### Crystals of space group P-3m1 that contain silver, c-axis phonon-limited resistivity at 300 K, density and lattice parameter a

For 6 crystals of space group P-3m1 that contain silver I calculated the c-axis phonon-limited resistivity at 300 K, density and lattice parameter a with r2SCAN, using the unnamed code. The results are in the table below.

| crystal | c-axis phonon-limited resistivity at 300 K (μΩ cm) | density (g/cm³) | a (Å) |
|---|---|---|---|
| TiAg | 101 | 7.464 | 2.94 |
| AgAu3 | 5 | 16.610 | 2.89 |
| InAg3 | 6 | 9.637 | 3.03 |
| Ag3Sb | 18 | 9.281 | 3.12 |
| Al3Ag | 5 | 4.820 | 2.86 |
| AlAg | 10 | 6.768 | 2.92 |

As a rule, the larger the lattice parameter a, the higher the c-axis phonon-limited resistivity at 300 K, although the trend is not strict. InAg3 does not fit the trend. Compared with TiAg, its lattice parameter a is larger (3.03 Å against 2.94 Å), while its c-axis phonon-limited resistivity at 300 K is lower (6 μΩ cm against 101 μΩ cm).